### The longitudinal speed of sound and bulk modulus of crystals of space group C2/m that contain carbon

The table summarizes PBE results from VASP 6.6.1 for the longitudinal speed of sound and bulk modulus of 7 crystals of space group C2/m that contain carbon.

| crystal | longitudinal speed of sound (km/s) | bulk modulus (GPa) |
|---|---|---|
| Ca4TeCI2 | 3.63 | 26.6 |
| Sr2P2CCl2 | 3.92 | 30.7 |
| Rb4PdPtC4 | 3.54 | 33.2 |
| KYC4 | 4.96 | 41.2 |
| AlAuC2N4 | 5.32 | 88.9 |
| Hf6C5 | 5.77 | 203.1 |
| Hf5NbC6 | 6.54 | 251.5 |

The longitudinal speed of sound and the bulk modulus tend to rise together, with a higher longitudinal speed of sound generally accompanied by a higher bulk modulus. Still, there are departures from the trend, such as Ca4TeCI2 and Rb4PdPtC4. Here Ca4TeCI2 has the higher longitudinal speed of sound, at 3.63 km/s against 3.54 km/s, while its bulk modulus is lower, at 26.6 GPa against 33.2 GPa.